**A table of transverse speed of sound, Grüneisen parameter and maximum zone-centre phonon frequency without LO shift for crystals of two elements**

Calculated values of transverse speed of sound, Grüneisen parameter and maximum zone-centre phonon frequency without LO shift for 7 crystals of two elements are collected in the table. All calculations used r2SCAN and were run in VASP.

| crystal | transverse speed of sound (km/s) | Grüneisen parameter at 300 K | max. phonon at Γ, no LO shift (cm⁻¹) |
|---|---|---|---|
| PtW (Pmma) | 2.779 | 2.287 | 185.79 |
| TaRh (P4/mmm) | 2.410 | 2.406 | 198.66 |
| Al2Pd (antifluorite) | 2.724 | 1.555 | 282.44 |
| CdF2 (fluorite) | 2.355 | 1.938 | 318.88 |
| CaF2 (Pnma) | 3.222 | 1.658 | 428.12 |
| Si3Sn (Fmm2) | 3.445 | 0.488 | 483.97 |
| TiN (zinc blende) | 4.633 | 0.907 | 562.07 |

- The lowest transverse speed of sound, 2.355 km/s, belongs to CdF2, and the highest, 4.633 km/s, to TiN.
- Crystals with a larger Grüneisen parameter tend to have a lower transverse speed of sound.
- Compared with Al2Pd, PtW has a larger Grüneisen parameter (2.287 against 1.555) but a higher transverse speed of sound (2.779 km/s against 2.724 km/s), contrary to the trend.